The table below gives calculated density and volume per atom for 10 crystals of three elements, obtained with r2SCAN as implemented in VASP. The column giving mean atomic mass is obtained from each formula and is not an outcome of the calculations.

```
crystal   structure  mean atomic mass (u)  density (g/cm³)  volume per atom (Å³)
W3SnC         Pm-3m                   136            15.32                 14.79
YBiO3          P3m1                    69             7.88                 14.57
MnAlCo2    P4_2/mmc                    50             7.26                 11.42
Zr2TiNb3      P-6m2                    85             7.26                 19.41
BaSnO3          R-3                    61             6.23                 16.22
Ni3IrSi8       R-3m                    49             6.04                 13.60
Ga2InSb3       Imm2                   103             5.56                 30.86
ZrNbSi4        C2/m                    49             5.19                 15.80
GaAl3As4       Amm2                    56             4.09                 22.84
Mg3SiO        Pm-3m                    23             2.67                 14.55
```

In most cases, the entries with a higher density are also those with a higher mean atomic mass. MnAlCo2 and Ga2InSb3 go against this tendency. The density of MnAlCo2 is higher (7.26 g/cm³ compared with 5.56 g/cm³), but its mean atomic mass, at 50 u, is lower than the 103 u of Ga2InSb3. A larger volume per atom explains why Ga2InSb3 is less dense than MnAlCo2 despite its heavier atoms. The values are 30.86 Å³ for Ga2InSb3 and 11.42 Å³ for MnAlCo2. Likewise, Ni3IrSi8 has a higher density than GaAl3As4 (6.04 g/cm³ versus 4.09 g/cm³), whilst its mean atomic mass is lower (49 u versus 56 u). GaAl3As4 is less dense than Ni3IrSi8 although its atoms are heavier, because they take up more room: 22.84 Å³ per atom against 13.60 Å³.